All entries in the table come from PET-OMAD-S calculations in UPET and give the outward shift of the neighbours, defect formation energy and maximum shift of a host atom of 11 point defects in crystals that contain nitrogen.

\begin{tabular}{lrrrrr}
\hline
crystal & crystal structure & defect & mean outward shift of neighbours (Å) & defect formation energy (eV) & max. shift of a host atom (Å) \\
\hline
Sc3AlN4 & Pmmm & N vacancy (site 3 of 3), +0.75\% biaxial strain in the (100) plane, cell of 31 atoms & 0.06 & 4.3 & 0.1 \\
Sc3GaIn4N8 & P3m1 & N vacancy (site 7 of 8), cell of 47 atoms & 0.05 & 3.8 & 0.1 \\
MgSe3N & – & Se-on-Mg antisite, sheet, cell of 30 atoms & 0.05 & 2.7 & 0.1 \\
Hf2Ti3CN4 & R-3m & Hf-on-Ti antisite (site 1 of 2), cell of 40 atoms & 0.04 & 0.0 & 0.1 \\
Al2Ga3InP3N3 & P31m & N vacancy, cell of 35 atoms & 0.04 & 2.3 & 0.5 \\
TiN & rock salt & Ti vacancy, cell of 31 atoms & 0.04 & -0.3 & 0.1 \\
AlGaPN & P3m1 & N vacancy, cell of 35 atoms & 0.02 & 2.4 & 0.4 \\
TaNbCN & R3m & Nb vacancy, cell of 27 atoms & 0.02 & 2.5 & 0.1 \\
Hf4C3N & R-3m & N-on-C antisite (site 2 of 2), cell of 32 atoms & 0.01 & -2.3 & 0.0 \\
AlGa6P4N3 & R3m & N vacancy (site 2 of 3), cell of 55 atoms & 0.00 & 2.4 & 0.3 \\
Si3Ge3N8 & P-6 & Si-on-Ge antisite, cell of 28 atoms & -0.08 & -2.4 & 0.1 \\
\hline
\end{tabular}

The outward shift of the neighbours is largest for the N vacancy in Sc3AlN4, at 0.06 Å, and smallest for the Si-on-Ge antisite in Si3Ge3N8, at −0.08 Å. Crystals with a larger outward shift of the neighbours tend to have a higher defect formation energy as well. Compared with the N vacancy in AlGa6P4N3, the Ti vacancy in TiN has a larger outward shift of the neighbours (0.04 Å versus 0.00 Å) and yet a lower defect formation energy (−0.3 eV versus 2.4 eV). Each defect is neutral, and its energy assumes that atoms are exchanged with the pure elements.